Longitudinal speed of sound and transverse speed of sound for a set of crystals that contain boron

I calculated longitudinal speed of sound and transverse speed of sound for 15 crystals that contain boron with PET-OMAD-S, using UPET 0.3.1. The results are collected in the table below.

\begin{tabular}{lrrr}
\hline
crystal & structure & longitudinal speed of sound (km/s) & transverse speed of sound (km/s) \\
\hline
Ti2NbB6 & R-3m & 9.934 & 6.5 \\
Ta2MoB6 & R-3m & 6.822 & 4.0 \\
Ti3AlB & Pm-3m & 7.853 & 4.7 \\
TaB2 & P6/mmm & 6.415 & 3.8 \\
GaInB2N4 & P3m1 & 7.449 & 3.7 \\
AlGaBSb3 & Imm2 & 4.451 & 2.5 \\
GaAg2BSe4 & I-4 & 3.895 & 1.7 \\
Ti3Ta3Si2B & P31m & 5.772 & 3.3 \\
Ge2B13 & R-3m & 8.687 & 5.1 \\
AlIn4BAs6 & P3m1 & 4.200 & 2.2 \\
Cr2B & I4/mcm & 8.428 & 5.0 \\
GaB2SbAs2 & I-4m2 & 5.553 & 3.3 \\
Al3BAs4 & R3m & 5.749 & 3.2 \\
Sc2TiB6 & R-3m & 10.798 & 7.1 \\
In3BAs2P2 & Pmm2 & 4.654 & 2.5 \\
\hline
\end{tabular}

On the whole, a higher transverse speed of sound goes with a higher longitudinal speed of sound in this table. This does not hold for Ta2MoB6 and GaInB2N4. Although Ta2MoB6 has the higher transverse speed of sound (4.0 km/s against 3.7 km/s), its longitudinal speed of sound of 6.822 km/s is lower than that of GaInB2N4, 7.449 km/s. For the 4 crystals that contain titanium, the longitudinal speed of sound averages 8.589 km/s. For all other crystals in the table it averages 6.028 km/s. I find the highest longitudinal speed of sound for Sc2TiB6 (10.798 km/s) and the lowest for GaAg2BSe4 (3.895 km/s).